For 9 crystals that contain molybdenum, we calculated the volume per atom and minimum direct gap with optB88-vdW, using CP2K, and collect the results in the following table. Unlike the other columns, the mean atomic mass does not come from the calculations but simply from the formula.

| crystal | structure | volume per atom (Å³) | mean atomic mass (u) | minimum direct gap (eV) |
|---|---|---|---|---|
| MoTeS | P6_3mc | 22.124 | 85.2 | 1.3 |
| BaMo2Se2O11 | Cmc2_1 | 15.715 | 41.4 | 2.3 |
| MoPb2O5 | C2/m | 18.178 | 73.8 | 3.0 |
| W3MoS8 | Imm2 | 18.297 | 75.3 | 1.6 |
| MoSeS | R3m | 19.878 | 69.0 | 1.5 |
| Mo4TeSe4S3 | P3m1 | 21.056 | 77.0 | 0.5 |
| MoO3 | P2_1/m | 12.604 | 36.0 | 2.6 |
| WMoTe2Se2 | P3m1 | 24.263 | 115.5 | 1.0 |
| WMoBr4O4 | Pm | 25.200 | 66.3 | 0.8 |

The volume per atom is largest for WMoBr4O4 (25.200 Å³) and smallest for MoO3 (12.604 Å³). Looking down the table, one sees that the minimum direct gap mostly runs opposite to the volume per atom: crystals with a larger volume per atom usually have a smaller minimum direct gap.

The trend does not hold for WMoTe2Se2 and Mo4TeSe4S3. Although WMoTe2Se2 has the larger volume per atom of the two (24.263 Å³ against 21.056 Å³), its minimum direct gap is larger than that of Mo4TeSe4S3 (1.0 eV against 0.5 eV). The mean volume per atom is 22.587 Å³ for the 3 crystals that contain tungsten and 18.259 Å³ for all other entries.